Work function, mean nearest-neighbour distance, surface energy and density of states near the Fermi level of films with (100) faces from calculation

The table below lists the work function, mean nearest-neighbour distance, surface energy and density of states near the Fermi level of 6 films with (100) faces. I calculated all values with PBE in VASP 6.6.1.

```
crystal        crystal structure   film  work function (eV)  mean nearest-neighbour distance (Å)  surface energy (J/m²)  DOS within 0.2 eV of the Fermi level (states/eV per atom)
TiW2(100)                   Fmmm  9.5 Å                4.07                               2.6231                   3.08                                                        1.2
Pd3Pt2(100)                 C2/m  4.0 Å                5.11                               2.6888                   1.57                                                        1.9
TiGe2(100)                  Fddd  3.8 Å                4.08                               2.5418                   1.36                                                        0.7
PdSn(100)                   Pnma  6.2 Å                4.20                               2.6774                   1.02                                                        0.5
Ag(100)                     C2/m  5.9 Å                4.13                               2.8502                   0.90                                                        0.4
SrCu2Sb2(100)             P4/nmm  6.9 Å                4.08                               2.7757                   0.57                                                        0.4
```

The surface energy ranges from 0.57 J/m² for SrCu2Sb2(100) to 3.08 J/m² for TiW2(100). Crystals with a higher surface energy mostly have a higher density of states near the Fermi level as well. The tendency does not hold for TiW2(100) and Pd3Pt2(100). The surface energy of TiW2(100) is 3.08 J/m² and that of Pd3Pt2(100) is 1.57 J/m², but the density of states near the Fermi level of TiW2(100), 1.2 states/eV per atom, is lower than the 1.9 states/eV per atom of Pd3Pt2(100).